# Crystals that contain neodymium: calculated elastic constants C11

This entry collects elastic constants C11 for 12 crystals that contain neodymium. The values come from PET-OMat-S calculations carried out in UPET 0.3.1. No calculation is needed for the mean atomic mass, which is determined by the formula.

| crystal | structure | C11 (GPa) | mean atomic mass (u) |
|---|---|---|---|
| NdAlO3 | R-3c | 355 | 43.84 |
| Nd2AlFeO6 | Fm-3m | 346 | 46.73 |
| NdNiO3 | cubic perovskite | 320 | 50.19 |
| LaNdH6 | R-3m | 161 | 36.15 |
| LaNdCrGa6 | F-43m | 145 | 83.72 |
| Nd2GaAu2Bi | P-6m2 | 136 | 160.19 |
| NdFeS3 | cubic perovskite | 125 | 59.25 |
| NdFeAgSi3 | P-6m2 | 114 | 65.37 |
| LiNd2AgSb4 | P-4m2 | 103 | 111.29 |
| NdMo6Te8 | R-3 | 84 | 116.05 |
| Li2NdSm | Heusler | 29 | 77.12 |
| Sr2NdIn | Heusler | 13 | 108.58 |

The elastic constant C11 ranges from 13 GPa for Sr2NdIn to 355 GPa for NdAlO3. There is a broad tendency for the mean atomic mass to fall as the elastic constant C11 rises, with some exceptions. Compare Nd2GaAu2Bi and Li2NdSm: the elastic constant C11 is higher for Nd2GaAu2Bi (136 GPa as opposed to 29 GPa), yet the mean atomic mass of Nd2GaAu2Bi is higher, at 160.19 u against 77.12 u. The 3 crystals that contain oxygen have a mean elastic constant C11 of 340 GPa. For the remainder the mean is 101 GPa.